The table lists the formation energy, mean nearest-neighbour distance, minimum optical phonon frequency and bulk modulus of 8 crystals that contain calcium, calculated with PBE in the unnamed plane-wave code.

```
crystal,structure,formation energy (eV/atom),mean nearest-neighbour distance (Å),min. optical phonon at Γ (cm⁻¹),bulk modulus (GPa)
CaZrAg2Pb2,P-62m,-0.19,2.96,13.3,61.5
Ca2BrCl3,P-6m2,-2.21,2.70,32.7,24.2
Ca3Ag2,P4/mbm,-0.30,3.12,63.4,32.3
BaCaCd4Sb4,P2/m,-0.51,3.00,40.4,37.1
Na2CaIN,P4/mmm,-0.61,2.63,61.4,31.9
Ca4NbBiS8,C2/m,-1.28,2.57,-212.5,42.6
CaLaTa2O6,Fm-3m,-2.72,2.19,-147.4,189.8
CaMnS2,I4_1/amd,-1.31,2.67,66.8,66.2
```

Ranked by formation energy, the crystals largely follow the same ranking in mean nearest-neighbour distance, but the match is not exact. One exception is Na2CaIN compared with Ca2BrCl3. Its formation energy of -0.61 eV/atom exceeds the -2.21 eV/atom of Ca2BrCl3, while its mean nearest-neighbour distance of 2.63 Å is smaller than the 2.70 Å of Ca2BrCl3. At -0.19 eV/atom, the formation energy of CaZrAg2Pb2 is the highest in the set. The formation energy of CaLaTa2O6, -2.72 eV/atom, is the lowest. Negative phonon frequencies in the table correspond to imaginary modes. They mark the structure as unstable in the form considered here.